The maximum atomic spin moments of crystals that contain oxygen

In this section we look at 11 crystals that contain oxygen, whose maximum atomic spin moments were calculated with AM05 in Quantum ESPRESSO and are given in the table below. The geometries entering these calculations come from a prior relaxation with PBE. Only the mean atomic mass stands apart from the calculated values, because it is determined by the formula.

```
crystal	structure	max. spin moment of an atom (μB)	mean atomic mass (u)
Sc2TiBiO6	R32	0.0	44.3
Sr2CuWO6	I4/m	0.4	51.9
Ca3VBiO7	I4mm	0.5	41.0
YTiO3	P3m1	0.7	37.0
VO2	P4_2/mnm	0.8	27.6
Co3Au3O8	R32	1.3	64.0
LiScFe2O4	P4/mmm	2.4	28.4
Sr2FeNiO6	P4/mmm	2.6	38.6
LuMnCoO4	R3m	3.1	50.4
FeRuBi2O6	R3	3.5	67.1
MnCdO2	R-3m	4.1	49.8
```

The maximum atomic spin moment is largest for MnCdO2, where it reaches 4.1 μB, and smallest for Sc2TiBiO6, where it comes to 0.0 μB. The mean atomic mass does not appear to follow the maximum atomic spin moment in any clear way across this table. If we separate out the 3 crystals that contain iron, their mean maximum atomic spin moment comes to 2.8 μB, compared with 1.4 μB for the others.